The following table lists 8 tellurium-doped crystals together with their change in volume per atom and gap between filled and empty levels, values that were obtained from r2SCAN+rVV10 calculations carried out in the unnamed plane-wave code.

| crystal | crystal structure | defect | change in volume (%) | gap between filled and empty levels (eV) |
|---|---|---|---|---|
| HfSnSe2S2 | P3m1 | Te-doped, cell of 24 atoms | 2.0 | 0.6 |
| CdSe | wurtzite | Te-doped, cell of 36 atoms | 1.7 | 0.6 |
| GaP | zinc blende | Te-doped, cell of 54 atoms | 1.2 | 0.0 |
| Cu2ZnSnSe4 | I-4 | Te-doped, cell of 32 atoms | 1.0 | 0.2 |
| Hf3N4 | I-43d | Te-doped, cell of 56 atoms | 0.9 | 1.4 |
| HfO2 | P4_2/nmc | Te-doped, cell of 48 atoms | 0.8 | 3.8 |
| Cs2SnCl6 | Fm-3m | Te-doped, cell of 36 atoms | 0.6 | 2.6 |
| SnPb2I6 | P-3m1 | Te-doped, cell of 36 atoms | −1.1 | 0.1 |

Of all the crystals listed, Te-doped HfSnSe2S2 shows the largest change in volume per atom (2.0 %), while the smallest change in volume per atom belongs to Te-doped SnPb2I6 (−1.1 %). In this table, the gap between filled and empty levels and the change in volume per atom do not appear to be related in any clear way. Taken as a group, the 3 crystals that contain selenium show a mean change in volume per atom of 1.6 %, compared with 0.5 % for the others.